The minimum direct gaps of 11 crystals of space group P3m1 in this table come from PBE calculations in PySCF. The crystal structures were relaxed beforehand with PBE+D3(BJ). The mean atomic mass follows directly from the composition and was not calculated.

```json
[
  {"crystal": "ZrMoTeO8", "minimum direct gap (eV)": 3.21, "mean atomic mass (u)": 40.3},
  {"crystal": "WSeS", "minimum direct gap (eV)": 0.68, "mean atomic mass (u)": 98.3},
  {"crystal": "WMoSe2S2", "minimum direct gap (eV)": 1.45, "mean atomic mass (u)": 83.6},
  {"crystal": "Mo2TeSe3", "minimum direct gap (eV)": 1.12, "mean atomic mass (u)": 92.7},
  {"crystal": "AgAuBr2", "minimum direct gap (eV)": 0.33, "mean atomic mass (u)": 116.2},
  {"crystal": "W4Se7S", "minimum direct gap (eV)": 1.10, "mean atomic mass (u)": 110.0},
  {"crystal": "WMoTeSe3", "minimum direct gap (eV)": 0.96, "mean atomic mass (u)": 107.4},
  {"crystal": "HfSnSe3S", "minimum direct gap (eV)": 0.97, "mean atomic mass (u)": 94.4},
  {"crystal": "SnSeS", "minimum direct gap (eV)": 1.15, "mean atomic mass (u)": 76.6},
  {"crystal": "W2Mo2Se5S3", "minimum direct gap (eV)": 0.94, "mean atomic mass (u)": 87.6},
  {"crystal": "MoSnTeO8", "minimum direct gap (eV)": 1.46, "mean atomic mass (u)": 42.8}
]
```

Where the mean atomic mass is higher, the minimum direct gap is usually smaller. The trend fails for W4Se7S against W2Mo2Se5S3. Mean atomic mass: 110.0 u and 87.6 u. Minimum direct gap: 1.10 eV and 0.94 eV. So W4Se7S has the higher mean atomic mass, yet its minimum direct gap is larger.